**Computed band gap and surface energy for films that contain lead**

We computed the band gap and surface energy of 8 films that contain lead at the PBEsol level in Quantum ESPRESSO 7.5, and the table gathers the values.

```
crystal            crystal structure    film  band gap (eV)  surface energy (J/m²)
Sc4CdPb(11-20)                 P-6m2  10.0 Å            0.0                   1.16
Si2Ge3Pb(010)                   Imm2   6.1 Å            0.0                   0.98
MgPb2(11-20)                   P-6m2   3.5 Å            0.0                   0.51
Pb4SeS3(10-10)                  R-3m   3.6 Å            0.8                   0.48
MgPb(001)                       Pmma   5.3 Å            0.0                   0.48
NaInPtPb(110)                  F-43m   7.3 Å            0.0                   0.34
GePb4Te4Se(11-20)                R3m   4.4 Å            1.0                   0.25
HgPbTeS(11-20)                   R3m   9.6 Å            1.1                   0.21
```

At the top end of the surface energy values sits Sc4CdPb(11-20) with 1.16 J/m². At the bottom end is HgPbTeS(11-20) with 0.21 J/m². Crystals with a higher surface energy mostly show a smaller band gap, although not every pair need follow this. The trend does not hold for Pb4SeS3(10-10) and NaInPtPb(110). Although the surface energy of Pb4SeS3(10-10) is higher (0.48 J/m² versus 0.34 J/m²), its band gap (0.8 eV) is larger than that of NaInPtPb(110) (0.0 eV).